We report the volume per atom and minimum direct gap of 10 crystals of three elements. Every value results from a calculation with vdW-DF-cx in SIESTA 5.4.2.

| crystal | volume per atom (Å³) | minimum direct gap (eV) |
|---|---|---|
| SnPbO3 (P4mm) | 14.22 | 1.54 |
| TaCu3S4 (P-43m) | 20.47 | 2.39 |
| Bi4SeS5 (P2_1/m) | 24.98 | 0.97 |
| GeSnSe2 (Cmc2_1) | 25.76 | 0.28 |
| OsSnSe (Pmn2_1) | 20.10 | 0.81 |
| LiAsF6 (R-3) | 12.04 | 4.59 |
| Na2NiO2 (Immm) | 12.47 | 0.93 |
| PbZrO3 (Pnma) | 14.16 | 2.68 |
| ZnSn3O4 (P4mm) | 16.96 | 1.53 |
| ZrHfO4 (P2_1/m) | 11.13 | 4.21 |

The minimum direct gap and the volume per atom run in opposite directions: where the minimum direct gap is larger, the volume per atom is usually smaller. One exception is TaCu3S4: its minimum direct gap is larger than that of Na2NiO2 (2.39 eV against 0.93 eV), yet its volume per atom is larger (20.47 Å³ against 12.47 Å³).

Another exception involves OsSnSe and Bi4SeS5. Here Bi4SeS5 shows the larger minimum direct gap, 0.97 eV against 0.81 eV, and nevertheless a larger volume per atom, 24.98 Å³ against 20.10 Å³ for OsSnSe. LiAsF6 has the largest minimum direct gap in the table (4.59 eV), and GeSnSe2 has the smallest minimum direct gap (0.28 eV). The 3 crystals that contain selenium have a mean minimum direct gap of 0.69 eV, and the remaining ones a mean minimum direct gap of 2.55 eV.